Films with (11-20) faces compared by work function and density of states near the Fermi level

We report work function and density of states near the Fermi level of 6 films with (11-20) faces, all computed with RPBE using VASP. The underlying crystal structures were obtained by relaxation with PBE.

| crystal | crystal structure | film | work function (eV) | DOS within 0.2 eV of the Fermi level (states/eV per atom) |
|---|---|---|---|---|
| MoP(11-20) | WC type | 9.7 Å | 4.4 | 0.89 |
| ZrNbSiB(11-20) | R3m | 5.1 Å | 3.8 | 0.67 |
| NbN(11-20) | WC type | 8.9 Å | 3.9 | 0.55 |
| ZrTiCS(11-20) | R3m | 8.4 Å | 3.3 | 0.53 |
| BaSi2(11-20) | CdI2 type | 8.2 Å | 3.0 | 0.34 |
| Li2F(11-20) | CdI2 type | 7.2 Å | 2.7 | 0.20 |

MoP(11-20) has the highest density of states near the Fermi level (0.89 states/eV per atom), Li2F(11-20) the lowest (0.20 states/eV per atom). Where the work function is larger, the density of states near the Fermi level is usually higher too. Counter to this, the density of states near the Fermi level of NbN(11-20) (0.55 states/eV per atom) is lower than that of ZrNbSiB(11-20) (0.67 states/eV per atom), although NbN(11-20) has the larger work function (3.9 eV against 3.8 eV).